Computed layer spacing and band gap for sheets that contain germanium

For 18 sheets that contain germanium I calculated layer spacing and band gap with r2SCAN+D3(BJ). The runs were done in VASP 6.6.1, and the results are in the table.

| crystal | form | layer spacing (Å) | band gap (eV) |
|---|---|---|---|
| GeTeSe | 4 layers | 6.553 | 0.00 |
| GeSnBi4Se8 | 2 layers | 13.542 | 0.00 |
| GeSnBi4Te8 | 2 layers | 14.371 | 0.00 |
| GeSeS | 2 layers | 6.020 | 0.22 |
| GeSnSe4 | 2 layers | 6.195 | 0.34 |
| GeSnSe3S | 2 layers | 6.099 | 0.39 |
| CrGeTe3 | 2 layers | 6.949 | 0.62 |
| GeSn3Se8 | 2 layers | 6.221 | 0.62 |
| La2GeBr2 | 3 layers | 9.939 | 0.65 |
| GeAs | 2 layers | 6.799 | 1.23 |
| GeP | 2 layers | 6.659 | 1.30 |
| GeSn3S8 | 2 layers | 5.970 | 1.50 |
| CdGeBr6 | 2 layers | 6.160 | 1.82 |
| Ge2CO2 | 3 layers | 6.090 | 2.06 |
| GeAsSe | 2 layers | 5.997 | 2.10 |
| Si3GeC2O4 | 2 layers | 6.134 | 2.19 |
| ZnGeCl6 | 2 layers | 5.885 | 3.04 |
| Ge3Sb2O9 | 2 layers | 4.771 | 3.91 |

The layer spacing of GeSnBi4Te8 is the largest in the set (14.371 Å), and that of Ge3Sb2O9 is the smallest (4.771 Å). Band gap and layer spacing run against each other here: a larger band gap mostly comes with a smaller layer spacing. GeP and GeSeS do not fit the tendency. The band gap of GeP is larger (1.30 eV against 0.22 eV), while its layer spacing is larger (6.659 Å against 6.020 Å). Another case of this kind concerns La2GeBr2 and GeTeSe. Of the two, La2GeBr2 has the larger band gap, 0.65 eV as opposed to 0.00 eV, whereas its layer spacing is larger: 9.939 Å against 6.553 Å for GeTeSe.